The electron affinity, ionisation energy and minimum direct gap shown here for 8 sheets that contain oxygen are calculated values. SIESTA was used, with LDA as the method. All structures had been relaxed beforehand, with PBE+D3(BJ).

| crystal | form | electron affinity (eV) | ionisation energy (eV) | minimum direct gap (eV) |
|---|---|---|---|---|
| ZrMo2O8 | single layer | 5.79 | 8.911 | 3.222 |
| PtO2 | single layer | 5.74 | 7.322 | 2.043 |
| WMoO4 | 2 layers | 5.65 | 6.573 | 1.480 |
| Bi2S2O | single layer | 4.40 | 5.270 | 0.869 |
| CdI2O6 | single layer | 3.31 | 6.514 | 3.230 |
| Sn2PbO3 | 2 layers | 3.18 | 4.168 | 1.687 |
| PbO | 2 layers | 2.77 | 4.749 | 2.127 |
| As2O3 | single layer | 2.12 | 6.268 | 4.166 |

Of all crystals in the table, As2O3 has the smallest electron affinity (2.12 eV) and ZrMo2O8 the largest (5.79 eV). Crystals with a larger electron affinity tend to have a higher ionisation energy as well. This does not hold for every pair. Sn2PbO3 has a larger electron affinity than As2O3 (3.18 eV against 2.12 eV), but a lower ionisation energy (4.168 eV against 6.268 eV).